Calculated density and lattice parameter a of crystals of space group P-43m that contain carbon

For this numerical experiment the density and lattice parameter a of 13 crystals of space group P-43m that contain carbon were calculated with PBEsol, using GPAW 26.7.0, and the results are collected in the following table. The column giving the mean atomic mass is determined by the formula of each crystal rather than by the calculations.

| crystal | mean atomic mass (u) | density (g/cm³) | a (Å) |
|---|---|---|---|
| Si5C3 | 22.1 | 2.92 | 4.646 |
| Si3C5 | 18.0 | 3.27 | 4.186 |
| Ti4GeC3 | 37.5 | 4.16 | 4.929 |
| Si3SnC4 | 31.4 | 4.49 | 4.527 |
| Ge5C3 | 49.9 | 5.74 | 4.869 |
| Ge4Sn3C | 82.3 | 5.79 | 5.739 |
| WSi3C4 | 39.5 | 5.85 | 4.477 |
| Si3PbC4 | 42.4 | 5.90 | 4.573 |
| Sn5C3 | 78.7 | 6.56 | 5.423 |
| Sn3C5 | 52.0 | 6.77 | 4.673 |
| W3SiC4 | 78.5 | 10.75 | 4.594 |
| Ta4GeC3 | 104.1 | 10.83 | 5.035 |
| W4GeC3 | 105.5 | 11.70 | 4.930 |

On the whole, the mean atomic mass is higher where the lattice parameter a is larger, even if not every pair of crystals follows this pattern. An exception to the trend appears when Ti4GeC3 is compared with W3SiC4. The lattice parameter a of Ti4GeC3, 4.929 Å, is larger than that of W3SiC4, 4.594 Å, and still its mean atomic mass is lower, 37.5 u against 78.5 u. Within the table, Ge4Sn3C has the largest lattice parameter a, at 5.739 Å, while Si3C5 has the smallest, at 4.186 Å. The mean lattice parameter a amounts to 4.501 Å among the 6 crystals that contain silicon and to 5.085 Å among the remaining ones.